## Results for crystals that contain silicon: shear modulus, minimum optical phonon frequency and density

The table lists the shear modulus, minimum optical phonon frequency and density of 14 crystals that contain silicon, calculated with PET-OMat-S in UPET.

```
crystal      structure  shear modulus (GPa)  min. optical phonon at Γ (cm⁻¹)  density (g/cm³)
Pd4Ir2SiGe2         Pm                   42                               54            11.95
TiNbSi4           F222                  116                              192             4.83
Zr3W2Si3      P6_3/mcm                   88                               78             8.81
CeYCo4Si4         C2/m                   89                              111             6.43
NiPdSi2           Pmm2                   53                              143             7.05
CoNiMoSi6         Imm2                   54                              116             5.03
HfIrSi           P-62m                  103                               60            13.94
HfMnSi2         Pmn2_1                   81                              116             8.37
Ni2IrSi6          Immm                   39                              101             6.28
ZrNbSi4           F222                  111                              169             5.24
Ru2SiGe         Pmn2_1                   91                              111             8.78
VReSi4            C2/m                  166                              173             7.49
HfSi2GeO8         Pmmm                  125                             -106             6.17
CoIr3Si4            Pm                   94                              104            11.25
```

VReSi4 shows the highest shear modulus in the table (166 GPa). The lowest shear modulus belongs to Ni2IrSi6 (39 GPa). The shear modulus and the minimum optical phonon frequency show no clear relation in this table. Crystals that contain nickel, 3 in total, average 49 GPa in shear modulus, compared with 101 GPa for the remaining ones.

Imaginary phonon frequencies are listed as negative numbers in this table. Any such entry means the structure is not stable in its current form.